Calculations with r2SCAN in VASP give the maximum atomic spin moment and maximum gap near the Fermi level for each of the 7 point defects in crystals that contain tantalum in the table.

| crystal | crystal structure | defect | max. spin moment of an atom (μB) | max. gap near the Fermi level (eV) |
|---|---|---|---|---|
| TaCu3Se4 | P-43m | Cu-on-Ta antisite, cell of 32 atoms | 0.2 | 1.238 |
| KTaO3 | cubic perovskite | 4.17% N | 0.5 | 1.566 |
| Ta2NiO6 | P4_2/mnm | Al-doped, cell of 36 atoms | 1.5 | 1.790 |
| Ta2O5 | Pmmn | 25% Zr | 0.2 | 2.121 |
| Na2TaO3 | C2/m | Ca-doped, cell of 36 atoms | 0.1 | 2.548 |
| CaTaAlO5 | C2/c | Hg-doped, cell of 32 atoms | 0.3 | 3.109 |
| TaAlO4 | C2/m | Al vacancy, cell of 35 atoms | 0.7 | 3.147 |

Sorting the crystals by maximum atomic spin moment leaves the maximum gap near the Fermi level without any clear order, so the two appear unrelated in this set.